## Calculated band gap and effective electron mass of single layers

This table gives band gap and effective electron mass for 12 single layers. They were computed in GPAW at the LDA level.

\begin{tabular}{lrr}
\hline
crystal & band gap (eV) & electron mass (mₑ) \\
\hline
MgSi2GeO6 & 3.66 & 1.12 \\
Bi2TeSeS & 0.88 & 0.10 \\
Mo2TeS3 & 1.55 & 0.60 \\
Ba2GeSnTe4 & 0.47 & 0.32 \\
In4TeSe2S & 1.45 & 0.18 \\
SnBi2Te4 & 0.67 & 0.09 \\
Pt2Sn2Se5S3 & 0.66 & 0.64 \\
Sc2SnTe4 & 0.36 & 0.81 \\
ScBiTeSeS & 0.49 & 0.38 \\
Ba2GeSnSe4 & 0.48 & 0.27 \\
Ba2GeSnS4 & 0.57 & 0.29 \\
Si3H & 0.74 & 0.21 \\
\hline
\end{tabular}

At 1.12 mₑ, the effective electron mass of MgSi2GeO6 is the largest in the table. The smallest is that of SnBi2Te4, at 0.09 mₑ. Here the band gap shows no consistent relation to the effective electron mass.